Table of minimum direct gap and elastic constant C33 for crystals that contain germanium

Ran 17 crystals that contain germanium in the unnamed code with rVV10. The table lists the resulting minimum direct gap and elastic constant C33.

| crystal | minimum direct gap (eV) | C33 (GPa) |
|---|---|---|
| Sc2Ge2Te5 (P-3m1) | 0.85 | 54.99 |
| Y2Ge2Te5 (P-3m1) | 0.91 | 51.97 |
| Sc4GeTe7 (P-3m1) | 1.04 | 49.45 |
| GeBi3SbTe7 (P3m1) | 0.32 | 47.02 |
| GeBi2Sb2Te7 (P-3m1) | 0.27 | 46.79 |
| GeBi2Te4 (R-3m) | 0.50 | 45.43 |
| GeTe (R3m) | 0.88 | 36.82 |
| AlGeTe3 (P-31m) | 0.80 | 32.50 |
| GeS2 (P4_2/nmc) | 0.91 | 32.15 |
| HfZnGe2O5 (P3m1) | 0.24 | 29.50 |
| CdGe2I6 (P-3m1) | 1.91 | 28.89 |
| Ge3I5Br (P3m1) | 1.68 | 28.75 |
| MgGe2Br6 (P-3m1) | 2.24 | 27.94 |
| HgGe2Br6 (P-3m1) | 1.73 | 27.78 |
| CdGe2Br6 (P-3m1) | 2.10 | 27.66 |
| CdGe2Cl6 (P-3m1) | 2.64 | 26.46 |
| GeCl2 (CdI2 type) | 2.53 | 24.06 |

Largest value of elastic constant C33 is for Sc2Ge2Te5 (54.99 GPa). Smallest is for GeCl2 (24.06 GPa). Crystals with a larger minimum direct gap mostly have a lower elastic constant C33. Not without exceptions.

Compare Y2Ge2Te5 and HfZnGe2O5. Y2Ge2Te5 has the larger minimum direct gap, 0.91 eV against 0.24 eV. But its elastic constant C33 is higher, 51.97 GPa against 29.50 GPa. Elastic constant C33 along one group of the periodic table: CdGe2Cl6 26.46 GPa, CdGe2Br6 27.66 GPa, CdGe2I6 28.89 GPa. Steady rise.